Calculated band gaps of crystals of three elements

This table gives band gaps for 19 crystals of three elements. They were computed in GPAW at the HSE06@PBE level. Structures used here come from an earlier relaxation with PBEsol. Mean atomic masses come from the formulas, not from the calculations.

```
crystal,structure,mean atomic mass (u),band gap (eV)
LuPO4,I4_1/amd,45.0,8.00
Li2BrCl,Amm2,32.3,5.37
Al3BN4,Pm,18.5,5.25
Si2SnO6,C2,30.1,5.23
CaZrO3,P4mm,35.9,5.23
Mg2GeO4,spinel,26.5,5.14
CaZnO2,R-3m,34.4,4.61
ZnPtF6,R-3,46.8,4.34
Na2BrF,R-3m,36.2,4.23
MgAl2S4,Pnma,29.5,4.06
K3MoCl6,Fm-3m,42.6,3.30
GeSnO4,I4_1/a,42.6,2.95
CsAu3O2,P-3m1,126.0,2.62
WSnO5,Pmn2_1,54.6,2.53
CsLaTe2,R-3m,131.8,2.13
Al5GaAs6,Pmm2,54.5,2.07
KHgO,C2/m,85.2,1.64
ZnCd3Se4,Cm,89.8,1.56
TaNbS5,P2/m,62.0,1.26
```

At 8.00 eV, the band gap of LuPO4 is the largest in the table. The smallest is that of TaNbS5, at 1.26 eV. Where the mean atomic mass is higher, the band gap is mostly smaller. The tendency does not hold for LuPO4 and MgAl2S4. Although the mean atomic mass of LuPO4, 45.0 u, is higher than that of MgAl2S4, 29.5 u, its band gap of 8.00 eV is larger than the 4.06 eV of MgAl2S4.